Comparing volume per atom, band gap and lattice parameter c across crystals of space group R3m

The table gives calculated values for 8 crystals of space group R3m. It shows the volume per atom, band gap and lattice parameter c. We used revPBE in VASP 6.6.1 for all of them.

| crystal | volume per atom (Å³) | band gap (eV) | c (Å) |
|---|---|---|---|
| SnPbBiP | 36.28 | 0.00 | 20.823 |
| Al2SbP | 25.66 | 0.35 | 20.514 |
| ZrAgS2 | 20.17 | 0.00 | 20.976 |
| HfAgS2 | 20.13 | 0.00 | 21.720 |
| TiAgS2 | 18.30 | 0.00 | 21.162 |
| VTlC2 | 15.11 | 0.25 | 17.094 |
| AlBAsN | 12.81 | 0.40 | 16.426 |
| VAlC2 | 12.11 | 0.82 | 15.505 |

The band gap and the lattice parameter c tend to move in opposite directions. A crystal with a larger band gap usually has a smaller lattice parameter c. Al2SbP and VTlC2 go against this trend. The band gap of Al2SbP is larger (0.35 eV against 0.25 eV). But its lattice parameter c is larger (20.514 Å against 17.094 Å).

Measured band gaps are usually larger than those calculated with revPBE. revPBE usually gives volumes slightly larger than measured ones. So the densities are slightly too low.